# Calculated elastic constant C12, longitudinal speed of sound and minimum optical phonon frequency of crystals that contain magnesium

What follows is a table of 10 crystals that contain magnesium. The elastic constant C12, longitudinal speed of sound and minimum optical phonon frequency given for each were calculated in MACE 0.3.16 with MACE-MPA-0.

```
crystal,C12 (GPa),longitudinal speed of sound (km/s),min. optical phonon at Γ (cm⁻¹)
Mg2Hg2SeS3 (R3m),39.53,3.8,21.82
Mg2Cd4Se3S3 (P3m1),39.32,4.0,24.16
Mg3BiAs2P (P-6m2),52.18,3.9,36.03
MgTe (wurtzite),27.96,3.7,36.45
MgZn4SeS4 (R3m),49.63,5.1,43.30
Mg3Pd3P4 (P-43m),72.82,5.2,69.32
SrMgTe2 (R-3m),28.55,3.7,74.28
Mg3InB (Pm-3m),25.23,4.9,77.72
MgZn5O6 (P31m),109.33,6.1,98.88
MgGa4CdO8 (F-43m),131.84,6.5,121.03
```

As a broad tendency, the crystals with the higher longitudinal speed of sound are also those with the higher elastic constant C12, but the tendency admits exceptions. Exceptions exist, and Mg3InB and Mg2Hg2SeS3 provide one. Although Mg3InB has the higher longitudinal speed of sound of the two, 4.9 km/s against 3.8 km/s, its elastic constant C12 of 25.23 GPa is lower than that of Mg2Hg2SeS3, 39.53 GPa. Of all the crystals in the table, MgGa4CdO8 has the highest elastic constant C12, 131.84 GPa, and Mg3InB the lowest, 25.23 GPa.